The table lists the mean nearest-neighbour distance and minimum direct gap of 14 crystals that contain titanium, calculated with PBE in Quantum ESPRESSO 7.5. Unlike the other columns, the mean atomic mass follows directly from the formula.

| crystal | structure | mean nearest-neighbour distance (Å) | mean atomic mass (u) | minimum direct gap (eV) |
|---|---|---|---|---|
| TiNiGe | half-Heusler | 2.45 | 59.7 | 1.38 |
| Rb3TiF7 | P4/mbm | 2.26 | 39.8 | 3.26 |
| Ba4Ti5PbO15 | P4/mmm | 2.17 | 49.4 | 1.97 |
| Ba2TiPbO6 | P4mm | 2.16 | 62.6 | 1.26 |
| Rb2TiF6 | P-3m1 | 2.15 | 37.0 | 5.00 |
| NaLaHfTiO6 | F-43m | 2.14 | 48.4 | 2.44 |
| CaTi2SnO6 | P4/mmm | 2.11 | 35.1 | 1.75 |
| Zr2TiPb3O9 | Amm2 | 2.07 | 66.4 | 2.92 |
| TiC | P6_3mc | 2.04 | 29.9 | 0.49 |
| Y2Ti2O7 | Fd-3m | 2.03 | 35.0 | 2.83 |
| BaCaTi2O6 | Amm2 | 2.02 | 36.9 | 2.66 |
| ZrHfTi2O8 | I-4m2 | 1.86 | 41.1 | 3.46 |
| TiGeO3 | Amm2 | 1.86 | 33.7 | 2.39 |
| TiSiO4 | Pmn2_1 | 1.84 | 23.3 | 1.68 |

The minimum direct gap peaks at 5.00 eV for Rb2TiF6 and bottoms out at 0.49 eV for TiC. Knowing the minimum direct gap tells us little about the mean atomic mass here.